The density and band gap of 14 crystals of space group Cmc2_1 were computed with r2SCAN in the unnamed plane-wave code. The table collects the results.

```
crystal     density (g/cm³)  band gap (eV)
Al2GaP3                2.93          2.010
HC2N3                  3.22          4.991
NbAlO4                 4.26          3.499
Sc2GaN3                4.41          1.417
ZrTi3Si4               4.64          0.000
LiGe2N3                4.86          3.482
MgZn2Te3               4.92          2.104
MgCd2Te3               5.03          1.778
AlIn2N3                6.08          1.357
VMo2N3                 8.27          0.000
WP2                    9.20          0.000
ZrHf2AlN               9.60          0.000
Hf3CoNiSi3            10.20          0.000
TaNbN2                11.59          0.000
```

In general, a larger band gap goes with a lower density, with some exceptions. An exception is AlIn2N3. Its band gap is larger than that of ZrTi3Si4 (1.357 eV against 0.000 eV), but its density is higher: 6.08 g/cm³ against 4.64 g/cm³.